Results for crystals of space group P-31m: lattice parameter c, degree of spin polarisation near the Fermi level and mean nearest-neighbour distance

Values of lattice parameter c, degree of spin polarisation near the Fermi level and mean nearest-neighbour distance for 6 crystals of space group P-31m are given below. They were calculated with the unnamed plane-wave code at the r2SCAN level.

```
crystal,c (Å),degree of spin polarisation (%),mean nearest-neighbour distance (Å)
Mn2ZnO6,4.2870,100.0,1.8778
CaCo2O6,5.0302,100.0,1.8780
Co7Ni2,6.0620,71.0,2.4615
Fe7Ni2,6.0234,55.8,2.4912
Mn2N,4.3694,5.5,1.9575
Ni2Rh7,6.4853,5.4,2.6219
```

A larger mean nearest-neighbour distance tends to go with a lower degree of spin polarisation near the Fermi level. This is a tendency, not a strict rule. Co7Ni2 and Mn2N go against this tendency. Co7Ni2 has the larger mean nearest-neighbour distance of the two (2.4615 Å against 1.9575 Å). Yet its degree of spin polarisation near the Fermi level is higher: 71.0 % against 5.5 %.